### Calculated maximum gap near the Fermi level and maximum atomic spin moment for point defects in crystals that contain fluorine

This file covers 15 point defects in crystals that contain fluorine. Their maximum gap near the Fermi level and maximum atomic spin moment are results of calculations with PBE in Quantum ESPRESSO 7.5, not measured values.

| crystal | crystal structure | defect | max. gap near the Fermi level (eV) | max. spin moment of an atom (μB) |
|---|---|---|---|---|
| RbMnF3 | cubic perovskite | Mn vacancy, cell of 29 atoms | 0.952 | 4.068 |
| CrF3 | R-3c | S-doped, cell of 32 atoms | 0.834 | 2.401 |
| LiRuF6 | R-3 | Ir-doped, cell of 32 atoms | 0.703 | 1.551 |
| NaBiF4 | R-3m | S-doped, cell of 24 atoms | 3.374 | 0.658 |
| ZnF2 | rutile | 12.5% Ag, +1.6% biaxial strain in the (001) plane | 2.212 | 0.534 |
| Ca3PbF8 | Pm-3m | S-doped, cell of 24 atoms | 3.764 | 0.377 |
| KAuF4 | I4/mcm | F vacancy, cell of 23 atoms | 1.872 | 0.368 |
| CaCuF4 | I4/mcm | Ca vacancy, cell of 23 atoms | 4.194 | 0.358 |
| SrMgF4 | Cmc2_1 | Li-doped, cell of 24 atoms | 6.833 | 0.218 |
| Na5LiF6 | P-3m1 | Na vacancy (site 3 of 3), cell of 35 atoms | 6.310 | 0.117 |
| LiBiF6 | R-3 | Li vacancy, cell of 31 atoms | 2.592 | 0.098 |
| CsF | rock salt | Cs vacancy, cell of 31 atoms | 5.415 | 0.081 |
| CaF2 | fluorite | F vacancy, cell of 23 atoms | 5.317 | 0.031 |
| K3CO3F | R-3c | F vacancy, cell of 31 atoms | 2.664 | 0.018 |
| LiF | rock salt | F vacancy, cell of 31 atoms | 5.796 | 0.017 |

Within the table, the maximum gap near the Fermi level is largest for Li-doped SrMgF4, at 6.833 eV, and smallest for Ir-doped LiRuF6, at 0.703 eV. Crystals with a larger maximum gap near the Fermi level tend to have a smaller maximum atomic spin moment, although the relation is not strict.

One case that departs from this is Li-doped SrMgF4, whose maximum gap near the Fermi level of 6.833 eV exceeds the 2.664 eV of the F vacancy in K3CO3F, while its maximum atomic spin moment of 0.218 μB is larger than the 0.018 μB of the F vacancy in K3CO3F. A second departure from the tendency appears in the comparison of S-doped NaBiF4 with the F vacancy in KAuF4. Here S-doped NaBiF4 has the larger maximum gap near the Fermi level (3.374 eV versus 1.872 eV), whereas its maximum atomic spin moment, 0.658 μB, is larger than the 0.368 μB computed for the F vacancy in KAuF4.